We calculated the distance to the site's neighbours and gap between filled and empty levels of 8 carbon-doped crystals with PBE+D3(BJ), using VASP, and list them in the following table.

```
crystal  crystal structure                     defect  mean distance to neighbours (Å)  gap between filled and empty levels (eV)
AlN              rock salt  C-doped, cell of 32 atoms                             2.02                                      0.00
Al2SeS               P-6m2  C-doped, cell of 32 atoms                             2.00                                      0.00
InAlN2                P3m1  C-doped, cell of 48 atoms                             2.22                                      0.00
Al3NO3                R-3m  C-doped, cell of 28 atoms                             1.96                                      0.00
GaBPN                P-6m2  C-doped, cell of 36 atoms                             1.90                                      0.19
Si3N4               P6_3/m  C-doped, cell of 28 atoms                             1.81                                      0.39
Ge3N4               P6_3/m  C-doped, cell of 28 atoms                             1.92                                      0.52
AsPN2F4                 Cm  C-doped, cell of 24 atoms                             1.78                                      1.04
```

Crystals with a larger gap between filled and empty levels tend to have a smaller distance to the site's neighbours. Exceptions exist. One is C-doped Ge3N4, whose gap between filled and empty levels of 0.52 eV is larger than the 0.19 eV of C-doped GaBPN, while its distance to the site's neighbours of 1.92 Å is larger than the 1.90 Å of C-doped GaBPN. A mean distance to the site's neighbours of 2.05 Å holds for the 4 crystals that contain aluminium, compared with 1.85 Å for the remaining ones. Of all entries, C-doped InAlN2 has the largest distance to the site's neighbours, at 2.22 Å, and C-doped AsPN2F4 the smallest distance to the site's neighbours, at 1.78 Å.